## Density of states near the Fermi level and defect formation energy of point defects in crystals that contain barium

Listed are 15 point defects in crystals that contain barium and their density of states near the Fermi level and defect formation energy. The calculations used PBE and were carried out in the unnamed code.

```
crystal       crystal structure                                               defect  DOS within 0.4 eV of the Fermi level (states/eV per atom)  defect formation energy (eV)
BaBiO3                     C2/m                     C interstitial, cell of 31 atoms                                                       0.04                          0.98
Ba2ZrNbO6                P4/mmm                         Ba vacancy, cell of 29 atoms                                                       0.09                          2.56
BaCaGa4P4                 P-3m1                    Ca interstitial, cell of 31 atoms                                                       0.20                          0.10
Ba2NbFeO6                  Amm2           O vacancy (next to 1 Nb), cell of 29 atoms                                                       0.22                          3.56
Ba2PdO3                    Immm                     O interstitial, cell of 31 atoms                                                       0.23                         -0.10
Ba4FeNiO8                    Pc            O vacancy (site 8 of 8), cell of 27 atoms                                                       0.28                          1.41
BaSrNb2O6                P4/mmm            O vacancy (6-fold site), cell of 29 atoms                                                       0.29                          6.01
Ba2TiTaO6                P4/mmm  O vacancy (next to 1 Ta and 1 Ti), cell of 29 atoms                                                       0.31                          6.26
Ba3Ti2TaO9               P4/mmm                         Ti vacancy, cell of 29 atoms                                                       0.34                          9.14
Ba3Sr3GaBiO2              P-4m2          Sr vacancy (12-fold site), cell of 29 atoms                                                       0.36                          0.31
BaSi2                 CdI2 type                    Ba interstitial, cell of 55 atoms                                                       0.39                          5.03
Ba2YCu3O8                P4/mmm            O vacancy (site 3 of 3), cell of 27 atoms                                                       0.40                         -0.20
BaEuSi4                   P-3m1                     H interstitial, cell of 25 atoms                                                       0.67                          0.12
BaCuRuAs2                 I-4m2                  Ru-on-Cu antisite, cell of 25 atoms                                                       0.71                         -0.90
BaSc4Si3                 P4/mmm           Si vacancy (5-fold site), cell of 31 atoms                                                       0.84                          2.51
```

The density of states near the Fermi level is highest for the Si vacancy in BaSc4Si3, at 0.84 states/eV per atom, and lowest for the C interstitial in BaBiO3, at 0.04 states/eV per atom. No clear trend links the defect formation energies to the densities of states near the Fermi level in these data. Of the crystals listed, 3 contain silicon. Their mean density of states near the Fermi level is 0.63 states/eV per atom, while the remaining crystals average 0.29 states/eV per atom. These energies are for neutral defects. The pure elements serve as the source and sink of atoms.